**Crystals of 5 elements: density, band gap and mean nearest-neighbour distance**

Listed are 13 crystals of 5 elements with their density, band gap and mean nearest-neighbour distance, as calculated with PBEsol in VASP. The mean atomic mass is not a calculated result but follows from the formula.

```json
[
  {"crystal": "Li8Ga2Au4AsP (Pm)", "mean atomic mass (u)": 68.0, "density (g/cm³)": 7.84, "band gap (eV)": 0.0, "mean nearest-neighbour distance (Å)": 2.5958},
  {"crystal": "Mn2Fe2Co10NiPd (I4/mmm)", "mean atomic mass (u)": 61.0, "density (g/cm³)": 9.46, "band gap (eV)": 0.0, "mean nearest-neighbour distance (Å)": 2.4416},
  {"crystal": "AlGaInSbAs2 (C2)", "mean atomic mass (u)": 80.5, "density (g/cm³)": 5.06, "band gap (eV)": 0.2, "mean nearest-neighbour distance (Å)": 2.5298},
  {"crystal": "AlIn3SbAsP2 (Pm)", "mean atomic mass (u)": 78.8, "density (g/cm³)": 4.86, "band gap (eV)": 0.0, "mean nearest-neighbour distance (Å)": 2.5318},
  {"crystal": "BaSrTiSnO6 (F-43m)", "mean atomic mass (u)": 48.8, "density (g/cm³)": 6.23, "band gap (eV)": 3.1, "mean nearest-neighbour distance (Å)": 2.1469},
  {"crystal": "Ga3In2SbAs3N3 (P31m)", "mean atomic mass (u)": 68.9, "density (g/cm³)": 6.18, "band gap (eV)": 0.0, "mean nearest-neighbour distance (Å)": 2.1907},
  {"crystal": "SrCaHfTiO6 (F-43m)", "mean atomic mass (u)": 45.0, "density (g/cm³)": 5.96, "band gap (eV)": 2.5, "mean nearest-neighbour distance (Å)": 2.1218},
  {"crystal": "Ba2CaTi4PbO12 (I4mm)", "mean atomic mass (u)": 45.3, "density (g/cm³)": 6.11, "band gap (eV)": 1.8, "mean nearest-neighbour distance (Å)": 2.0630},
  {"crystal": "Na2AgAuTeSe (Pmm2)", "mean atomic mass (u)": 92.9, "density (g/cm³)": 6.74, "band gap (eV)": 0.0, "mean nearest-neighbour distance (Å)": 2.8834},
  {"crystal": "CsRbSI3Br3 (R3m)", "mean atomic mass (u)": 96.8, "density (g/cm³)": 4.53, "band gap (eV)": 0.7, "mean nearest-neighbour distance (Å)": 2.8632},
  {"crystal": "ZnBe2CdTe2Se2 (Cm)", "mean atomic mass (u)": 76.1, "density (g/cm³)": 5.40, "band gap (eV)": 1.3, "mean nearest-neighbour distance (Å)": 2.3715},
  {"crystal": "ZrTiTaNiSi4 (Pm)", "mean atomic mass (u)": 61.4, "density (g/cm³)": 6.75, "band gap (eV)": 0.0, "mean nearest-neighbour distance (Å)": 2.4064},
  {"crystal": "SrMgMoPbO6 (I-4)", "mean atomic mass (u)": 51.1, "density (g/cm³)": 6.89, "band gap (eV)": 2.1, "mean nearest-neighbour distance (Å)": 2.0670}
]
```

Separating the 3 crystals that contain strontium gives a mean band gap of 2.6 eV for them and 0.4 eV for the rest. In most cases, the mean nearest-neighbour distance decreases as the band gap increases. The trend does not hold for CsRbSI3Br3 and Ga3In2SbAs3N3. With 0.7 eV against 0.0 eV, the band gap of CsRbSI3Br3 is larger, while its mean nearest-neighbour distance, 2.8632 Å against 2.1907 Å, is larger.